## Table of density of states near the Fermi level and maximum atomic spin moment: films with (001) faces

Listed below are 13 films with (001) faces with their density of states near the Fermi level and maximum atomic spin moment. All values were calculated with PBEsol, using Quantum ESPRESSO.

| crystal | crystal structure | film | DOS within 0.2 eV of the Fermi level (states/eV per atom) | max. spin moment of an atom (μB) |
|---|---|---|---|---|
| MnS2(001) | Pa-3 | 5.4 Å | 0.30 | 2.659 |
| VCr2As2I2(001) | C2/m | 12.2 Å | 0.45 | 2.969 |
| MnO(001) | rock salt | 13.0 Å | 0.48 | 3.953 |
| MgFe2O3(001) | – | 13 Å, Fe at the surface | 0.50 | 3.351 |
| TiCr2S4(001) | C2/m | 15.8 Å | 0.64 | 2.332 |
| Al2Fe5B3(001) | – | 7 Å, Al at the surface | 0.66 | 1.651 |
| Fe2SiGe(001) | P2_1 | 4.5 Å | 0.72 | 2.012 |
| FeNi(001) | C2/m | 8.5 Å | 0.89 | 2.858 |
| Fe(001) | bcc | 12.9 Å | 1.12 | 2.912 |
| Ta3Fe(001) | – | 13 Å, Fe at the surface | 1.27 | 1.979 |
| Co(001) | fcc | 5.2 Å | 1.47 | 1.896 |
| NiPd(001) | C2/m | 13.0 Å | 1.56 | 0.894 |
| Ni(001) | fcc | 10.4 Å | 1.65 | 0.768 |

The lowest density of states near the Fermi level is that of MnS2(001), 0.30 states/eV per atom. The highest is that of Ni(001), 1.65 states/eV per atom. Crystals with a larger maximum atomic spin moment mostly have a lower density of states near the Fermi level. Not every pair follows the tendency. MgFe2O3(001) has a larger maximum atomic spin moment than MnS2(001) (3.351 μB and 2.659 μB), but its density of states near the Fermi level is higher (0.50 states/eV per atom and 0.30 states/eV per atom). The 3 crystals that contain nickel have a mean density of states near the Fermi level of 1.37 states/eV per atom. The others average 0.76 states/eV per atom.